### Hydrogen-doped crystals: substitution energy, maximum gap near the Fermi level and distance to the site's neighbours

The table lists the substitution energy, maximum gap near the Fermi level and distance to the site's neighbours of 14 hydrogen-doped crystals, calculated with PBEsol in the unnamed code.

```
crystal,crystal structure,defect,substitution energy (eV),max. gap near the Fermi level (eV),mean distance to neighbours (Å)
Zn4SiSnO8,F-43m,"H-doped, cell of 56 atoms",4.2,1.402,1.5164
VTlO3,Pbcm,"H-doped, cell of 40 atoms",3.9,2.211,1.6846
BeO,P4_2/mnm,"H-doped, cell of 64 atoms",8.9,5.264,1.7275
Ca2SiO4,I4/mmm,"H-doped, cell of 35 atoms",6.6,4.159,1.8315
LaAlO3,R-3c,"H-doped, cell of 40 atoms",6.2,3.651,1.9581
TaNbO5,Pm,"H-doped, cell of 28 atoms",3.8,1.992,1.9582
SrTiO3,cubic perovskite,"H-doped, cell of 40 atoms",4.0,2.011,2.0076
Ca2SnO4,Pbam,"H-doped, cell of 56 atoms",5.1,2.905,2.0093
In2Si2O7,Fd-3m,"H-doped, cell of 44 atoms",5.2,2.315,2.0154
BaTiO3,R3m,"H-doped, cell of 35 atoms",3.9,1.961,2.1575
Mg3ZnO4,R-3m,"H-doped, cell of 32 atoms",6.2,3.518,2.1858
NaLiNb2O6,R3,"H-doped, cell of 40 atoms",4.5,2.684,2.1861
LiNbO3,R-3,"H-doped, cell of 40 atoms",4.7,2.880,2.2107
La2O3,P-3m1,"H-doped, cell of 45 atoms",5.5,3.677,2.4255
```

Values of substitution energy range from 3.8 eV for H-doped TaNbO5 to 8.9 eV for H-doped BeO. Where the maximum gap near the Fermi level is larger, the substitution energy is mostly higher too. For H-doped VTlO3 and H-doped Zn4SiSnO8 the order is different: H-doped VTlO3 has the larger maximum gap near the Fermi level (2.211 eV versus 1.402 eV), while its substitution energy (3.9 eV) is lower than that of H-doped Zn4SiSnO8 (4.2 eV). Similarly, H-doped LiNbO3 has a larger maximum gap near the Fermi level than H-doped In2Si2O7, at 2.880 eV compared with 2.315 eV, while its substitution energy is lower, at 4.7 eV compared with 5.2 eV.

The pure elements serve as the reservoir for exchanged atoms, and all defects are neutral.